### Crystals of space group P-4m2: mean nearest-neighbour distance and density

With r2SCAN in VASP 6.6.1, the mean nearest-neighbour distance and density were calculated for 13 crystals of space group P-4m2. The table collects the results.

| crystal | mean nearest-neighbour distance (Å) | density (g/cm³) |
|---|---|---|
| Li4Ag2BiSb | 2.8755 | 6.364 |
| GaInSb2 | 2.7193 | 5.553 |
| Ge2SnPb | 2.6880 | 6.433 |
| Ta5Pt2W | 2.6344 | 18.043 |
| Nb2Co3Ru3 | 2.6244 | 10.475 |
| Al4Sb3P | 2.5782 | 3.872 |
| AlSb3P4 | 2.5461 | 4.137 |
| TiV3Cr8 | 2.4883 | 6.843 |
| ZnPbP2 | 2.4420 | 5.819 |
| AlCo2SiGe2 | 2.3852 | 6.319 |
| InB3P4 | 2.0634 | 3.886 |
| ScTaO4 | 2.0172 | 7.588 |
| ScAl2Ga3N6 | 1.9405 | 4.692 |

In this table, mean nearest-neighbour distance and density show no clear relation. Of the entries, 4 contain phosphorus. Their mean density is 4.428 g/cm³, while the remaining crystals average 8.034 g/cm³.